## Table of shear modulus, transverse speed of sound and volume per atom for crystals that contain cadmium

Here are 11 crystals that contain cadmium. The shear modulus, transverse speed of sound and volume per atom in each row come from PET-MAD-S 1.6 calculations run in UPET.

```
crystal      structure  shear modulus (GPa)  transverse speed of sound (km/s)  volume per atom (Å³)
BeCdSn2P4          I-4                 37.5                             2.909                 22.60
CdCu2GeS4         Aem2                 26.5                             2.398                 19.83
Mg3Zn5CdSe9       P31m                 23.1                             2.243                 24.53
CdSnSeS         P4/mmm                 27.6                             2.146                 23.73
CdIrSi3           I4mm                 36.5                             2.137                 16.17
CdPb3S4          Pm-3m                 29.4                             2.041                 25.31
Zn3CdTe2Se2       P3m1                 21.2                             1.958                 27.12
CdTe         rock salt                 26.2                             1.925                 28.22
ZnCd2Te3         I-4m2                 16.3                             1.696                 32.84
Cd4Se3S          P-43m                 15.2                             1.688                 27.92
Cs2CdAu4S4        Ibam                  9.0                             1.137                 28.02
```

Crystals with a higher transverse speed of sound mostly have a higher shear modulus too. CdCu2GeS4 and CdIrSi3 go against this. CdCu2GeS4 has the higher transverse speed of sound, 2.398 km/s to 2.137 km/s, while its shear modulus of 26.5 GPa is lower than the 36.5 GPa of CdIrSi3.

The same thing happens with Mg3Zn5CdSe9 and CdPb3S4. The transverse speed of sound of Mg3Zn5CdSe9 is higher (2.243 km/s against 2.041 km/s), but its shear modulus, 23.1 GPa, is lower than that of CdPb3S4, which is 29.4 GPa. The shear modulus ranges from 9.0 GPa for Cs2CdAu4S4 up to 37.5 GPa for BeCdSn2P4. Whether all of these crystals can be made is not something these calculations show. Some are known only on paper.